The table lists the formation energy and effective electron mass of 10 crystals of four elements, calculated with PW91 in SIESTA.

```
crystal	structure	formation energy (eV/atom)	electron mass (mₑ)
KLaHf2O6	P4/mmm	-3.374	0.625
YTi2AuO6	Pmn2_1	-2.691	1.847
Sc2AlBiO6	R32	-2.690	0.864
Sr3ZrSn2O9	Cmmm	-2.600	0.287
ScAlSb2O6	C2/m	-2.056	0.221
ScZnTlO4	R3m	-2.041	0.219
TaNbAg2O6	R3	-2.029	0.681
Mg2Zn2CdO5	R3m	-1.855	0.201
AlInB2N4	P3m1	-0.540	0.483
Al2In3BN6	P31m	-0.477	0.137
```

The effective electron mass ranges from 0.137 mₑ for Al2In3BN6 to 1.847 mₑ for YTi2AuO6. Most crystals with a higher formation energy show a smaller effective electron mass. TaNbAg2O6 departs from the tendency relative to Sr3ZrSn2O9: a higher formation energy (-2.029 eV/atom against -2.600 eV/atom) with a larger effective electron mass (0.681 mₑ against 0.287 mₑ). The formation energy of YTi2AuO6, -2.691 eV/atom, is close to that of Sc2AlBiO6, -2.690 eV/atom. Their effective electron masses differ clearly: 1.847 mₑ against 0.864 mₑ.